# Crystals of two elements and their formation energies

Calculations with PBE+D4 in the unnamed plane-wave code provided the formation energies for the 11 crystals of two elements in the following table. No calculation is needed for the mean atomic mass, which is determined by the formula.

```
crystal    structure  formation energy (eV/atom)  mean atomic mass (u)
AlH3            R-3c                      -0.019                  7.50
SiC        rock salt                       0.390                 20.05
NaCl     zinc blende                      -1.885                 29.22
NiAl       CsCl type                      -0.689                 42.84
LaF3        P6_3/mmc                      -4.192                 48.98
ZrSi2           Cmcm                      -0.737                 49.13
NiGe            Pnma                      -0.368                 65.66
ZrGe2           Cmcm                      -0.673                 78.83
TaC        rock salt                      -0.653                 96.48
Ta2Si         I4/mcm                      -0.604                129.99
MoPt2           Immm                      -0.395                162.04
```

At 0.390 eV/atom, the formation energy of SiC is the highest in the table, while LaF3 has the lowest, -4.192 eV/atom. The formation energy and the mean atomic mass show no clear relation in this table.